## Density and mean nearest-neighbour distance computed for crystals of space group P6/mmm

The table below lists the density and mean nearest-neighbour distance of 6 crystals of space group P6/mmm, calculated with BEEF-vdW in VASP. The values of the mean atomic mass derive from the formula of each crystal, not from the calculations.

| crystal | density (g/cm³) | mean nearest-neighbour distance (Å) | mean atomic mass (u) |
|---|---|---|---|
| Cu2W | 12.8 | 2.4945 | 103.64 |
| TaCu2 | 12.1 | 2.5362 | 102.68 |
| Cu2Mo | 9.2 | 2.4898 | 74.35 |
| TiCu2 | 7.1 | 2.5057 | 58.32 |
| ZrB2 | 6.1 | 2.0695 | 37.61 |
| AlB2 | 3.2 | 1.9510 | 16.20 |

Of all entries, TaCu2 shows the largest mean nearest-neighbour distance, 2.5362 Å, and AlB2 the smallest, 1.9510 Å. The mean nearest-neighbour distance tends to be larger where the density is higher, although the trend is not strict. An exception is Cu2W: its density (12.8 g/cm³) is higher than that of TaCu2 (12.1 g/cm³), yet its mean nearest-neighbour distance (2.4945 Å) is smaller than that of TaCu2 (2.5362 Å).